# Calculated density and volume per atom for crystals of space group P4/mmm that contain hydrogen

Using VASP, the density and volume per atom of the 11 crystals of space group P4/mmm that contain hydrogen collected in this table were computed with PBEsol. Mean atomic masses were obtained from the formulas and are not outputs of the calculations.

\begin{tabular}{lrrr}
\hline
crystal & density (g/cm³) & volume per atom (Å³) & mean atomic mass (u) \\
\hline
H & 0.19 & 8.7 & 1.01 \\
MgBH5 & 1.64 & 5.8 & 5.74 \\
AlBH6 & 1.88 & 4.8 & 5.48 \\
CaSiH6 & 2.21 & 7.0 & 9.28 \\
LiHF2 & 2.91 & 6.6 & 11.49 \\
CsAsH4 & 4.33 & 13.5 & 35.31 \\
LaYH6 & 5.03 & 9.7 & 29.23 \\
GeSnH6 & 5.09 & 8.1 & 24.67 \\
GaPdH5 & 5.41 & 7.9 & 25.88 \\
GaCdH5 & 5.47 & 8.1 & 26.74 \\
LuMgH5 & 5.93 & 8.2 & 29.19 \\
\hline
\end{tabular}

In most cases, a higher mean atomic mass goes together with a higher density. Compared with GaPdH5, CsAsH4 has a higher mean atomic mass (35.31 u vs. 25.88 u) and still a lower density (4.33 g/cm³ vs. 5.41 g/cm³), contrary to the trend. For CsAsH4 the mean atomic mass is higher than for GaPdH5, yet the density is lower. This follows from the volumes per atom, 13.5 Å³ for CsAsH4 and 7.9 Å³ for GaPdH5: the extra room taken up by each atom of CsAsH4 outweighs its greater mass.